### Calculated volume per atom and density for crystals that contain rhodium

Below are volume per atom and density for 7 crystals that contain rhodium. The values come from PET-OMat-S+D3(BJ) calculations run in UPET. The formula alone gives the mean atomic mass. It is not an output of the calculations.

```
crystal  structure  volume per atom (Å³)  mean atomic mass (u)  density (g/cm³)
RhSb3         Im-3                 24.83                   117             7.83
RhSb2       P2_1/c                 21.72                   115             8.83
CeRhAs        Pnma                 19.12                   106             9.20
CdRh2O4     spinel                 12.29                    55             7.38
MgRh2O4     spinel                 11.24                    42             6.21
ZnRh2O4     spinel                 11.19                    48             7.10
Rh2O3         R-3c                 10.63                    51             7.93
```

As a rule, where the volume per atom is larger, the mean atomic mass is higher too. MgRh2O4 and Rh2O3 go against this. MgRh2O4 has the larger volume per atom (11.24 Å³ against 10.63 Å³), yet its mean atomic mass is lower: 42 u against 51 u.

Mean volume per atom: 11.34 Å³ for the 4 crystals that contain oxygen, 21.89 Å³ for the others. RhSb3 has the largest volume per atom in the table, 24.83 Å³. Rh2O3 has the smallest, 10.63 Å³.